### Minimum optical phonon frequency, maximum zone-centre phonon frequency without LO shift and density in crystals of space group P6/mmm

For 7 crystals of space group P6/mmm, the minimum optical phonon frequency, maximum zone-centre phonon frequency without LO shift and density given below were obtained from AM05 calculations performed in SIESTA.

| crystal | min. optical phonon at Γ (cm⁻¹) | max. phonon at Γ, no LO shift (cm⁻¹) | density (g/cm³) |
|---|---|---|---|
| NaIn2 | 35 | 149.02 | 5.40 |
| NaAu2 | 10 | 199.43 | 12.25 |
| NaAg2 | -60 | 201.82 | 6.91 |
| LaAg5 | 21 | 219.16 | 9.04 |
| CaAg5 | 38 | 223.60 | 7.82 |
| Li3N | -82 | 687.05 | 1.27 |
| HfB2 | 457 | 838.12 | 11.36 |

In this set, minimum optical phonon frequency and maximum zone-centre phonon frequency without LO shift do not appear to be related in any clear way. The maximum zone-centre phonon frequency without LO shift of HfB2, 838.12 cm⁻¹, is the highest maximum zone-centre phonon frequency without LO shift in the set. At the other end lies NaIn2, with 149.02 cm⁻¹. The mean maximum zone-centre phonon frequency without LO shift is 183.42 cm⁻¹ among the 3 crystals that contain sodium and 491.98 cm⁻¹ among the remainder.

In the table, negative phonon frequencies denote imaginary frequencies. Where one occurs, the structure is not stable in the given form.